The table collects the calculated volume per atom and density of 9 crystals that contain nitrogen, obtained with PBE as implemented in VASP 6.6.1. It should be kept in mind that the mean atomic mass follows from the formula and is not a calculated result.

| crystal | structure | volume per atom (Å³) | density (g/cm³) | mean atomic mass (u) |
|---|---|---|---|---|
| B6N | P6/mmm | 7.21 | 2.60 | 11.27 |
| Al3N | Aem2 | 14.78 | 2.67 | 23.74 |
| P3N2 | R-3m | 10.32 | 3.89 | 24.19 |
| AlGa2N3 | P1 | 11.37 | 5.07 | 34.74 |
| GeN | C222_1 | 14.05 | 5.12 | 43.32 |
| Al4As3N | Pm | 19.58 | 3.67 | 43.34 |
| Zn2N | P3m1 | 14.52 | 5.52 | 48.26 |
| Ga4As3N | I-42m | 20.08 | 5.35 | 64.71 |
| La3N2 | Immm | 22.50 | 6.57 | 88.95 |

In most cases, the volume per atom is larger where the mean atomic mass is higher. Counter to the trend, AlGa2N3 shows a volume per atom of 11.37 Å³, which is smaller than the 14.78 Å³ found for Al3N, even though AlGa2N3 has the higher mean atomic mass (34.74 u against 23.74 u). The volume per atom is largest for La3N2 (22.50 Å³) and smallest for B6N (7.21 Å³).